## Films that contain phosphorus: minimum direct gap, electron affinity and ionisation energy

Calculations with r2SCAN in VASP supply the minimum direct gap, electron affinity and ionisation energy of 17 films that contain phosphorus, and these values make up the table below. Before these calculations, the structures were relaxed with a different method, LDA.

| crystal | crystal structure | film | minimum direct gap (eV) | electron affinity (eV) | ionisation energy (eV) |
|---|---|---|---|---|---|
| Al2AsP(11-20) | P3m1 | 3.9 Å | 2.597 | 3.7 | 6.1 |
| BP(110) | – | 8 Å, P at the surface | 1.391 | 5.1 | 5.9 |
| Al3As2P(100) | I-4m2 | 9.9 Å | 1.428 | 4.6 | 5.7 |
| AlInAsP(11-20) | R3m | 10.1 Å | 1.612 | 4.3 | 5.4 |
| B5As2P3(110) | – | 8 Å, As at the surface | 1.668 | 4.8 | 5.4 |
| AlGa4As3P2(11-20) | R3m | 7.8 Å | 1.816 | 4.1 | 5.4 |
| In3AsP2(11-20) | P3m1 | 8.3 Å | 1.558 | 3.8 | 5.3 |
| ZnCdPF(11-20) | P-6m2 | 8.1 Å | 1.763 | 3.8 | 5.3 |
| B3SbAsP(11-20) | P3m1 | 6.8 Å | 0.791 | 4.7 | 5.3 |
| Ga2In2As3P(11-20) | R3m | 8.2 Å | 1.596 | 3.9 | 5.3 |
| In3As2P(010) | Imm2 | 19.0 Å | 1.040 | 4.1 | 5.1 |
| GaIn2AsP2(010) | Imm2 | 6.1 Å | 1.185 | 4.4 | 5.0 |
| In5Sb3P2(110) | – | 11 Å, P at the surface | 0.609 | 4.3 | 4.9 |
| In3SbAsP(100) | Imm2 | 8.6 Å | 1.016 | 3.8 | 4.9 |
| NaSnP(11-20) | P6_3mc | 7.7 Å | 1.312 | 2.5 | 3.8 |
| Ba2PCl(11-20) | R-3m | 11.4 Å | 1.047 | 2.0 | 3.0 |
| K3P(0001) | P6_3/mmc | 19.4 Å | 0.809 | 1.4 | 2.0 |

- The largest minimum direct gap in the table belongs to Al2AsP(11-20) (2.597 eV), the smallest to In5Sb3P2(110) (0.609 eV).
- In most cases, the crystals whose minimum direct gap is larger are also those whose ionisation energy is higher.
- Consider, as a counterexample, ZnCdPF(11-20) and BP(110). The minimum direct gap is 1.763 eV for ZnCdPF(11-20) and 1.391 eV for BP(110), whereas the ionisation energy is 5.3 eV and 5.9 eV, so the ionisation energy of ZnCdPF(11-20) is lower despite its larger minimum direct gap.